# Summary of minimum direct gaps in crystals of four elements

The table lists minimum direct gaps for 12 crystals of four elements, calculated with PBE+U in VASP. These calculations use structures relaxed with PBEsol. Mean atomic masses come directly from the formulas, not from the calculations. Calculations of this kind do not show whether all of these crystals can be made, and some exist only on paper.

| crystal | minimum direct gap (eV) | mean atomic mass (u) |
|---|---|---|
| MgCu2SnTe4 (I-4) | 0.20 | 98 |
| Hf2GePbO6 (P4/mmm) | 1.93 | 73 |
| TiSnPb2O6 (Fm-3m) | 2.65 | 68 |
| Cs2InCuCl6 (Fm-3m) | 0.49 | 66 |
| Sr2HfTiO6 (P4/mmm) | 2.88 | 50 |
| SrTi2PbO6 (P4/mmm) | 2.66 | 49 |
| Zr2HfTiO8 (Pmm2) | 2.46 | 45 |
| La2ScAlO6 (P4/mmm) | 2.96 | 45 |
| ZrHfTi2O8 (Pmm2) | 2.90 | 41 |
| CdSnH2O4 (Pm) | 1.18 | 37 |
| ScAl2Cu3O6 (C2/m) | 2.36 | 32 |
| KLuZnH6 (P3m1) | 1.56 | 32 |

In this set, the minimum direct gap does not follow the mean atomic mass in any clear way. Crystals that contain oxygen (9 in all) average 2.44 eV in minimum direct gap, against 0.75 eV for the remaining ones. Values of minimum direct gap run from 0.20 eV (MgCu2SnTe4) up to 2.96 eV (La2ScAlO6).